**Crystals that contain calcium: formation energy, volume per atom and band gap**

This table holds formation energy, volume per atom and band gap of 13 crystals that contain calcium. Each value is an r2SCAN result from VASP 6.6.1.

| crystal | formation energy (eV/atom) | volume per atom (Å³) | band gap (eV) |
|---|---|---|---|
| Ca2HfO4 (Pbam) | −3.5965 | 13.1 | 4.40 |
| Ca3MgO4 (Pmmm) | −3.1025 | 12.8 | 4.46 |
| Ca2MgO3 (P-3m1) | −3.0904 | 12.3 | 4.56 |
| CaTaO3 (cubic perovskite) | −3.0316 | 12.8 | 0.00 |
| Ca2IrO4 (Cmce) | −2.2223 | 12.7 | 0.00 |
| CaSb2O6 (P-31m) | −2.1398 | 13.4 | 3.59 |
| CaGeSn2O6 (P4/mmm) | −1.7306 | 13.0 | 2.76 |
| CaAlSbS (R3m) | −1.1500 | 30.6 | 1.70 |
| CaSiGe (R3m) | −0.4798 | 23.1 | 0.00 |
| CaAl2C2 (P-3m1) | −0.4100 | 13.0 | 1.11 |
| CaCu4Pt (P-6m2) | −0.3242 | 15.4 | 0.00 |
| Ca2PtGe3 (P6/mmm) | −0.0267 | 28.4 | 0.00 |
| CaSi2 (fluorite) | 0.5509 | 24.2 | 0.00 |

The formation energy of Ca2MgO3 (−3.0904 eV/atom) hardly differs from that of CaTaO3 (−3.0316 eV/atom). Their band gap, at 4.56 eV and 0.00 eV, differs a good deal. Mostly, the band gap is smaller in crystals whose formation energy is higher. The tendency does not always hold. For CaAlSbS, the formation energy is higher than for CaTaO3 (−1.1500 eV/atom against −3.0316 eV/atom), and still its band gap is larger (1.70 eV against 0.00 eV). Also against the tendency: CaAl2C2 has a higher formation energy than Ca2IrO4 (−0.4100 eV/atom and −2.2223 eV/atom), while its band gap is larger (1.11 eV and 0.00 eV). Mean band gap: 2.82 eV for the 7 crystals that contain oxygen, 0.47 eV for the others.